The 7 point defects in crystals that contain nitrogen considered here were each calculated with PET-MAD-S 1.6, using UPET, and their defect formation energy and outward shift of the neighbours are collected in the table.

| crystal | crystal structure | defect | defect formation energy (eV) | mean outward shift of neighbours (Å) |
|---|---|---|---|---|
| TiN | rock salt | N vacancy, cell of 53 atoms | -1.4 | 0.037 |
| TaNbN | P31m | Nb-on-Ta antisite, cell of 27 atoms | 0.0 | 0.014 |
| GaInAsN | P3m1 | As vacancy (next to 4 In), cell of 31 atoms | 0.1 | -0.181 |
| ZrHf3N4 | P4/mmm | Zr vacancy, cell of 31 atoms | 2.2 | 0.030 |
| AlGaPN | Pmm2 | Ga vacancy, cell of 31 atoms | 2.5 | -0.073 |
| Sc2InN3 | P-3m1 | N vacancy (next to 3 In and 3 Sc), cell of 23 atoms | 2.6 | -0.005 |
| ZrTiN2 | Cmmm | Zr vacancy (site 1 of 2), cell of 31 atoms | 2.8 | 0.050 |

Among the crystals in the table, the Zr vacancy in ZrTiN2 has the largest outward shift of the neighbours, at 0.050 Å, and the As vacancy in GaInAsN has the smallest outward shift of the neighbours, at -0.181 Å. The data do not indicate a systematic dependence of the outward shift of the neighbours on the defect formation energy.